We start from 6 crystals of space group R3. For each of them the table gives the formation energy, lattice parameter c and shear modulus, calculated at the PBE+D3(BJ) level with the unnamed code.

| crystal | formation energy (eV/atom) | c (Å) | shear modulus (GPa) |
|---|---|---|---|
| Sc2Br3F3 | -2.864 | 16.7430 | 8 |
| SnSb2O6 | -1.242 | 14.7371 | 17 |
| Sc2Br3Cl3 | -2.117 | 18.2638 | 9 |
| Mg2SiSnO6 | -2.452 | 13.6415 | 96 |
| ZnCdSn2O6 | -1.519 | 14.4857 | 43 |
| Sc2I3Br3 | -1.777 | 19.5080 | 9 |

The shear modulus is highest for Mg2SiSnO6, at 96 GPa, and lowest for Sc2Br3F3, at 8 GPa. Crystals with a larger lattice parameter c mostly have a lower shear modulus, although this is a tendency rather than a strict rule. A counterexample is found in Sc2I3Br3 and Sc2Br3F3: 19.5080 Å against 16.7430 Å in lattice parameter c, so Sc2I3Br3 has the larger lattice parameter c, but 9 GPa against 8 GPa in shear modulus, so its shear modulus is higher. Split the table into the 3 crystals that contain bromine and the rest. The mean shear modulus is 9 GPa in the first group and 52 GPa in the second.